## Maximum shift of a host atom, defect formation energy, density of states near the Fermi level and outward shift of the neighbours across point defects in crystals that contain silicon

Here are 9 point defects in crystals that contain silicon with their maximum shift of a host atom, defect formation energy, density of states near the Fermi level and outward shift of the neighbours. The values come from PBEsol calculations run in the unnamed plane-wave code.

```json
[
  {"crystal": "HfCoNiSi2", "crystal structure": "C2/m", "defect": "Si vacancy (next to 1 Co, 3 Ni and 1 Si), cell of 29 atoms", "max. shift of a host atom (Å)": 0.32, "defect formation energy (eV)": 2.8, "DOS within 0.4 eV of the Fermi level (states/eV per atom)": 0.643, "mean outward shift of neighbours (Å)": -0.16},
  {"crystal": "LaPt3Si", "crystal structure": "P4mm", "defect": "Si vacancy, cell of 29 atoms", "max. shift of a host atom (Å)": 0.20, "defect formation energy (eV)": 2.8, "DOS within 0.4 eV of the Fermi level (states/eV per atom)": 0.401, "mean outward shift of neighbours (Å)": -0.13},
  {"crystal": "Co2NiSi6", "crystal structure": "I4/mmm", "defect": "Co vacancy, cell of 35 atoms", "max. shift of a host atom (Å)": 0.10, "defect formation energy (eV)": 2.8, "DOS within 0.4 eV of the Fermi level (states/eV per atom)": 0.222, "mean outward shift of neighbours (Å)": -0.05},
  {"crystal": "NiIr2Si6", "crystal structure": "I4/mmm", "defect": "Ni vacancy, cell of 35 atoms", "max. shift of a host atom (Å)": 0.07, "defect formation energy (eV)": 2.7, "DOS within 0.4 eV of the Fermi level (states/eV per atom)": 0.289, "mean outward shift of neighbours (Å)": -0.05},
  {"crystal": "NiPdSiGe", "crystal structure": "P2_1/m", "defect": "Ni vacancy, cell of 31 atoms", "max. shift of a host atom (Å)": 0.23, "defect formation energy (eV)": 1.4, "DOS within 0.4 eV of the Fermi level (states/eV per atom)": 0.333, "mean outward shift of neighbours (Å)": -0.10},
  {"crystal": "CoNiSi4", "crystal structure": "C2/m", "defect": "Ni-on-Si antisite (next to 1 Co and 3 Ni), cell of 36 atoms", "max. shift of a host atom (Å)": 0.11, "defect formation energy (eV)": 0.9, "DOS within 0.4 eV of the Fermi level (states/eV per atom)": 0.311, "mean outward shift of neighbours (Å)": 0.10},
  {"crystal": "Nb2WSi3C6", "crystal structure": "P3m1", "defect": "C vacancy (site 5 of 6), cell of 47 atoms", "max. shift of a host atom (Å)": 0.28, "defect formation energy (eV)": 0.7, "DOS within 0.4 eV of the Fermi level (states/eV per atom)": 0.316, "mean outward shift of neighbours (Å)": -0.25},
  {"crystal": "TaNbSi2C4", "crystal structure": "P3m1", "defect": "Nb-on-Si antisite (site 1 of 2), cell of 32 atoms", "max. shift of a host atom (Å)": 0.15, "defect formation energy (eV)": 0.5, "DOS within 0.4 eV of the Fermi level (states/eV per atom)": 0.361, "mean outward shift of neighbours (Å)": 0.13},
  {"crystal": "Si4C", "crystal structure": "C2/m", "defect": "C-on-Si antisite (site 2 of 4), cell of 30 atoms", "max. shift of a host atom (Å)": 0.43, "defect formation energy (eV)": -1.0, "DOS within 0.4 eV of the Fermi level (states/eV per atom)": 0.118, "mean outward shift of neighbours (Å)": -0.33}
]
```

As a rule, though with exceptions, the outward shift of the neighbours is smaller where the maximum shift of a host atom is larger. Compare the Nb-on-Si antisite in TaNbSi2C4 and the Ni vacancy in NiIr2Si6: the Nb-on-Si antisite in TaNbSi2C4 has a maximum shift of a host atom of 0.15 Å and the Ni vacancy in NiIr2Si6 one of 0.07 Å, so the Nb-on-Si antisite in TaNbSi2C4 has the larger maximum shift of a host atom. Its outward shift of the neighbours is larger, though: 0.13 Å for the Nb-on-Si antisite in TaNbSi2C4, -0.05 Å for the Ni vacancy in NiIr2Si6.